The table below lists the outward shift of the neighbours and gap between filled and empty levels of 8 point defects in crystals that contain lead, all calculated with r2SCAN in the unnamed code.

| crystal | crystal structure | defect | mean outward shift of neighbours (Å) | gap between filled and empty levels (eV) |
|---|---|---|---|---|
| Pb7TeSeS5 | R3m | S vacancy (site 2 of 5), cell of 41 atoms | -0.08 | 0.30 |
| CaHf2PbO6 | Imm2 | Ca-on-Pb antisite, cell of 40 atoms | -0.12 | 4.01 |
| CuPbAsO4 | P-1 | O vacancy (site 1 of 4), cell of 27 atoms | -0.23 | 2.08 |
| Sn3PbSe4 | Pm-3m | Se vacancy (next to 6 Sn), cell of 31 atoms | -0.07 | 0.00 |
| Sn3PbTe4 | Pm-3m | Sn-on-Te antisite (next to 2 Pb and 4 Sn), cell of 32 atoms | -0.10 | 0.00 |
| Ti3PbO8 | Cmmm | O vacancy (next to 1 O, 1 Pb and 2 Ti), cell of 23 atoms | -0.17 | 2.01 |
| CaTi2PbO6 | P4mm | Ca-on-Ti antisite (site 2 of 2), cell of 40 atoms | 0.21 | 0.00 |
| MoPbO4 | I4_1/a | O vacancy, cell of 23 atoms | 0.17 | 0.50 |

In general, the gap between filled and empty levels falls as the outward shift of the neighbours rises, though not in every case. A case that does not fit is the comparison of the O vacancy in MoPbO4 (outward shift of the neighbours 0.17 Å, gap between filled and empty levels 0.50 eV) with the Sn-on-Te antisite in Sn3PbTe4 (outward shift of the neighbours -0.10 Å, gap between filled and empty levels 0.00 eV), where the larger outward shift of the neighbours is accompanied by a larger gap between filled and empty levels. The outward shift of the neighbours is largest for the Ca-on-Ti antisite in CaTi2PbO6 and smallest for the O vacancy in CuPbAsO4, with values of 0.21 Å and -0.23 Å respectively.